Listed below are 12 crystals that contain silicon together with their elastic constant C33, maximum zone-centre phonon frequency without LO shift, elastic constant C13 and density. These quantities were computed with PET-OMat-S, and the calculations were run in UPET.

| crystal | structure | C33 (GPa) | max. phonon at Γ, no LO shift (cm⁻¹) | C13 (GPa) | density (g/cm³) |
|---|---|---|---|---|---|
| Co2PtSi3 | P4/mmm | 231.3 | 331.1 | 157.81 | 9.1 |
| TaNiSi2 | I4/mmm | 269.6 | 298.5 | 97.05 | 9.0 |
| Lu2FeRuSi2 | P-4m2 | 148.6 | 386.7 | 71.77 | 8.8 |
| Fe6Si3SnPb2 | P3m1 | 210.9 | 417.1 | 51.99 | 8.4 |
| HfSiSn2O8 | I-4 | 268.8 | 797.2 | 127.17 | 7.3 |
| PtSi4 | P4/nbm | 146.4 | 350.3 | 113.83 | 6.6 |
| MoSi2 | P6_222 | 370.8 | 410.7 | 126.08 | 6.2 |
| NbVSiN | R3m | 260.3 | 561.6 | 172.23 | 6.0 |
| CaGaNi2Si | I4mm | 123.5 | 359.4 | 82.64 | 5.2 |
| Y3Si2I | P-3m1 | 62.5 | 280.6 | 26.21 | 4.5 |
| Mg2SiSnN4 | I-4 | 178.8 | 745.1 | 118.93 | 4.2 |
| Na6SiTe | P-6m2 | 33.4 | 226.7 | 5.56 | 2.1 |

The elastic constant C13 and the elastic constant C33 vary largely in the same direction: a higher elastic constant C13 usually coincides with a higher elastic constant C33. A counterexample is provided by Co2PtSi3 and TaNiSi2. With an elastic constant C13 of 157.81 GPa, Co2PtSi3 exceeds the 97.05 GPa of TaNiSi2 in this respect, yet its elastic constant C33 is lower: 231.3 GPa, as opposed to 269.6 GPa for TaNiSi2. The elastic constant C13 ranges from 5.56 GPa for Na6SiTe to 172.23 GPa for NbVSiN.